# Computed reflectance at 589 nm and extinction coefficient at 193 nm of crystals that contain selenium

For 6 crystals that contain selenium, reflectance at 589 nm and extinction coefficient at 193 nm were calculated with r2SCAN (shifted to the HSE12 gap) in VASP 6.6.1. The table sums up what came out.

```
crystal        structure  reflectance at 589 nm (%)  extinction coefficient at 193 nm
ZnCu2GeSe4         I-42m                       30.0                             1.619
AlGa3Te2Se2S2         P1                       19.1                             1.825
Ga2TeSeS              Cc                       19.7                             1.827
AlGaTeSeS             Cc                       18.2                             1.846
Al3GaTe2Se2S2         P1                       17.4                             1.863
Al2TeSeS              Cc                       17.1                             1.950
```

ZnCu2GeSe4 comes out on top for reflectance at 589 nm with 30.0 %, while Al2TeSeS sits at the bottom with 17.1 %. In most cases a higher extinction coefficient at 193 nm goes along with a lower reflectance at 589 nm. The trend breaks for Ga2TeSeS and AlGa3Te2Se2S2. With 1.827 against 1.825, the extinction coefficient at 193 nm of Ga2TeSeS is higher, while its reflectance at 589 nm of 19.7 % is higher than the 19.1 % of AlGa3Te2Se2S2.